Calculated band gaps for crystals that contain oxygen

For 10 crystals that contain oxygen, we calculated the band gaps with WC, running SIESTA. Here is what came out. For the geometry, we relied on structures relaxed earlier with PBEsol. We did not calculate the mean atomic mass. It is simply worked out from the formula.

```
crystal    structure  band gap (eV)  mean atomic mass (u)
Ca2TiCrO6     P4/mmm           0.00                  27.6
Sr2TiMnO6     P4/mmm           0.00                  37.4
HfTi2NbO8       C2/m           0.00                  41.3
La2MnSiO6     P4/mmm           0.00                  45.7
NbSnPb2O6     P4/mmm           0.00                  72.2
ZrGe3O8         Pmmm           0.91                  36.4
LaAl2BiO6      P-3m1           2.14                  49.8
TaAlO4          C2/c           3.21                  45.3
SrZrO3          Cmcm           3.47                  45.4
Si3GeO8           P3           4.85                  23.7
```

The mean atomic mass and the band gap don't seem to be connected in any clear way here. With a mean atomic mass of 45.7 u for La2MnSiO6 and 45.4 u for SrZrO3, the two are close, yet the band gap is 0.00 eV for La2MnSiO6 and 3.47 eV for SrZrO3. Averaged over the 3 crystals that contain titanium, the band gap is 0.00 eV. The other crystals average 2.08 eV.